For 16 point defects in crystals that contain zinc I calculated the gap between filled and empty levels and distance to the site's neighbours with HSE06, using the unnamed code. The results are in the table.

```
crystal	crystal structure	defect	gap between filled and empty levels (eV)	mean distance to neighbours (Å)
La2Zn2SbAsO2	P4mm	Cd-doped, cell of 32 atoms	0.993	2.87
ZnGaNO	Pca2_1	As-doped, cell of 32 atoms	2.087	2.30
ZnAg2SiO4	Pc	Cd-doped, cell of 32 atoms	2.083	2.15
ZnAl2O4	spinel	25% Se	3.320	2.14
ZnSnP2	I-42d	12.5% Br	0.650	2.84
ZnGeN2	Pna2_1	Si-doped, cell of 32 atoms	1.287	2.27
ZnAlNO	Pca2_1	As-doped, cell of 32 atoms	2.603	2.29
ZnO	wurtzite	Te-doped, cell of 36 atoms	1.221	2.32
Sr2ZnSb2	Ibam	Sn-doped, cell of 30 atoms	0.000	2.71
ZnSnAs2	I-42d	Pb-doped, cell of 32 atoms	0.508	2.69
ZnGa2O4	spinel	Cd-doped, cell of 56 atoms	4.233	2.11
ZnGeO3	R3c	Se-doped, cell of 40 atoms	2.269	2.27
Cu2ZnSnS4	I-42m	Ru-doped, cell of 32 atoms	0.790	2.40
ZnGeP2	I-42d	Cd-doped, cell of 40 atoms	1.948	2.52
Cu2ZnSnSe4	I-4	Cl-doped, cell of 40 atoms	0.000	2.64
HgZnTe2	I-42d	Sb-doped, cell of 32 atoms	0.000	2.69
```

On the whole, the distance to the site's neighbours is smaller where the gap between filled and empty levels is larger. I note Cd-doped La2Zn2SbAsO2 against Cl-doped Cu2ZnSnSe4 as an exception: the gap between filled and empty levels is 0.993 eV vs. 0.000 eV, so the gap between filled and empty levels of Cd-doped La2Zn2SbAsO2 is larger, while its distance to the site's neighbours, 2.87 Å, is larger than the 2.64 Å I get for Cl-doped Cu2ZnSnSe4.

I see the same break in the pattern for As-doped ZnAlNO compared with Cd-doped ZnAg2SiO4. As-doped ZnAlNO has a larger gap between filled and empty levels, 2.603 eV to 2.083 eV, while its distance to the site's neighbours (2.29 Å) is larger than that of Cd-doped ZnAg2SiO4 (2.15 Å). The 8 crystals that contain oxygen have a mean distance to the site's neighbours of 2.31 Å, the others one of 2.59 Å.